Calculated change in volume per atom and distance to the site's neighbours of point defects in crystals that contain yttrium

The following data cover 10 point defects in crystals that contain yttrium. For each crystal they give the change in volume per atom and distance to the site's neighbours, calculated with MACE-MPA-0 in MACE.

| crystal | crystal structure | defect | change in volume (%) | mean distance to neighbours (Å) |
|---|---|---|---|---|
| YCo2 | cubic Laves | 12.5% Sr | 1.75 | 3.091 |
| Y2O3 | Ia-3 | P-doped, cell of 40 atoms | 2.37 | 2.652 |
| CsY2AsC | P4mm | 12.5% Ca, +1% biaxial strain in the (001) plane | 0.08 | 2.600 |
| Y2TeO2 | I4/mmm | 25% Pb | 6.26 | 2.468 |
| Y3Sc2AlN6 | P3m1 | 5.56% C | 0.79 | 2.417 |
| LaYO3 | P3m1 | 3.7% N | 0.36 | 2.303 |
| LaYTa2O8 | P2 | Zr-doped, cell of 24 atoms | 2.26 | 2.153 |
| YTaO4 | P2/c | Zr-doped, cell of 24 atoms | 2.26 | 2.149 |
| LuYTa2O8 | C2 | Nb-doped, cell of 24 atoms | 0.35 | 1.923 |
| Y2Si2O7 | P2_1/m | Al-doped, cell of 44 atoms | 0.83 | 1.762 |

Across the table, the distance to the site's neighbours is largest for YCo2 with 12.5% Sr and smallest for Al-doped Y2Si2O7. The two values are 3.091 Å and 1.762 Å. The distance to the site's neighbours varies without a clear dependence on the change in volume per atom. A mean distance to the site's neighbours of 2.201 Å is found for the 7 crystals that contain oxygen. The other crystals give a mean of 2.703 Å.